### Crystals that contain tellurium: elastic constant C44 and bulk modulus

This table records the elastic constant C44 and bulk modulus obtained for 11 crystals that contain tellurium. All values were calculated with Stillinger-Weber in LAMMPS.

```json
[
  {"crystal": "Zn3Cd2Te5 (R3m)", "C44 (GPa)": 17, "bulk modulus (GPa)": 49.35},
  {"crystal": "Cd2Hg3Te2Se3 (R3m)", "C44 (GPa)": 18, "bulk modulus (GPa)": 47.44},
  {"crystal": "ZnCdTe2 (I-42d)", "C44 (GPa)": 25, "bulk modulus (GPa)": 47.84},
  {"crystal": "Zn6Te4SeS (P3)", "C44 (GPa)": 26, "bulk modulus (GPa)": 76.19},
  {"crystal": "Zn2Cd3TeS4 (I-4m2)", "C44 (GPa)": 27, "bulk modulus (GPa)": 69.10},
  {"crystal": "Cd4HgTe5 (I-4)", "C44 (GPa)": 22, "bulk modulus (GPa)": 42.56},
  {"crystal": "Zn4TeSe2S (I-4)", "C44 (GPa)": 39, "bulk modulus (GPa)": 75.86},
  {"crystal": "Zn4Te3Se (P3m1)", "C44 (GPa)": 24, "bulk modulus (GPa)": 64.21},
  {"crystal": "Cd3HgTe2Se2 (P3m1)", "C44 (GPa)": 20, "bulk modulus (GPa)": 47.20},
  {"crystal": "HgTe (wurtzite)", "C44 (GPa)": 13, "bulk modulus (GPa)": 42.31},
  {"crystal": "Hg8Te4SeS3 (P3m1)", "C44 (GPa)": 16, "bulk modulus (GPa)": 49.51}
]
```

The highest elastic constant C44 was found for Zn4TeSe2S, at 39 GPa. The lowest elastic constant C44 belonged to HgTe, at 13 GPa. As a tendency, the bulk modulus was higher for crystals with a higher elastic constant C44. Against this tendency, the bulk modulus of Cd4HgTe5 (42.56 GPa) was lower than that of Hg8Te4SeS3 (49.51 GPa), even though its elastic constant C44 was higher (22 GPa against 16 GPa).